The 10 crystals of four elements in the table come with their band gaps. These are RPBE results from ABINIT. Structure relaxation was done separately, with PBEsol. Mean atomic masses were not calculated. They were taken from the formulas.

| crystal | structure | mean atomic mass (u) | band gap (eV) |
|---|---|---|---|
| Ta2NbCr3C6 | Pmmm | 56.9 | 0.00 |
| Ti2TaVSi4 | Pmmm | 55.0 | 0.00 |
| TiV2WSi4 | Pmm2 | 55.7 | 0.00 |
| Y2Sc5GaN8 | P4/mmm | 36.5 | 0.21 |
| Y2Sc3InN6 | P3m1 | 42.6 | 0.50 |
| SrCaSn2O6 | Fm-3m | 46.1 | 1.63 |
| BaTi2PbO6 | Amm2 | 53.6 | 2.33 |
| TaNbB2O8 | I-4m2 | 35.3 | 3.09 |
| BaZr2PbO6 | Pmm2 | 62.3 | 3.49 |
| Cs3Rb2I3Br2 | I4/mmm | 111.0 | 4.12 |

Knowing the band gap tells little about the mean atomic mass here. The mean band gap is 2.63 eV for the 4 crystals that contain oxygen. It is 0.81 eV for all other entries.